Here are 11 single layers, with their ionisation energy, mean nearest-neighbour distance, band gap and electron affinity as calculated with rev-vdW-DF2 using CP2K 2026.2.

<table>
<tr><th>crystal</th><th>ionisation energy (eV)</th><th>mean nearest-neighbour distance (Å)</th><th>band gap (eV)</th><th>electron affinity (eV)</th></tr>
<tr><td>GeSnS4</td><td>5.643</td><td>2.2899</td><td>1.12</td><td>4.5</td></tr>
<tr><td>InBrO</td><td>7.267</td><td>2.3461</td><td>2.17</td><td>5.1</td></tr>
<tr><td>GaInSe2</td><td>6.120</td><td>2.5356</td><td>1.53</td><td>4.6</td></tr>
<tr><td>NbReSe4</td><td>5.382</td><td>2.5445</td><td>1.20</td><td>4.2</td></tr>
<tr><td>Pt3Te2Se4</td><td>5.286</td><td>2.5752</td><td>1.04</td><td>4.2</td></tr>
<tr><td>PtSnSe4</td><td>5.702</td><td>2.5833</td><td>0.84</td><td>4.9</td></tr>
<tr><td>GeBiSbSe4</td><td>5.830</td><td>2.7851</td><td>0.79</td><td>5.0</td></tr>
<tr><td>PbSe</td><td>4.626</td><td>2.8325</td><td>1.35</td><td>3.3</td></tr>
<tr><td>BiSBr</td><td>7.011</td><td>2.8732</td><td>1.60</td><td>5.4</td></tr>
<tr><td>Bi2TeSe2</td><td>6.225</td><td>2.9884</td><td>0.98</td><td>5.2</td></tr>
<tr><td>PbI2</td><td>6.380</td><td>3.2971</td><td>2.64</td><td>3.7</td></tr>
</table>

By and large, the higher the ionisation energy, the larger the electron affinity. PbI2 and PtSnSe4 go against this tendency. PbI2 has the higher ionisation energy (6.380 eV against 5.702 eV), yet its electron affinity is smaller than that of PtSnSe4: 3.7 eV compared with 4.9 eV. On average, the electron affinity comes to 5.2 eV for the 3 crystals that contain bismuth, and to 4.3 eV for the rest. BiSBr tops the list for electron affinity with 5.4 eV, while PbSe comes last with 3.3 eV.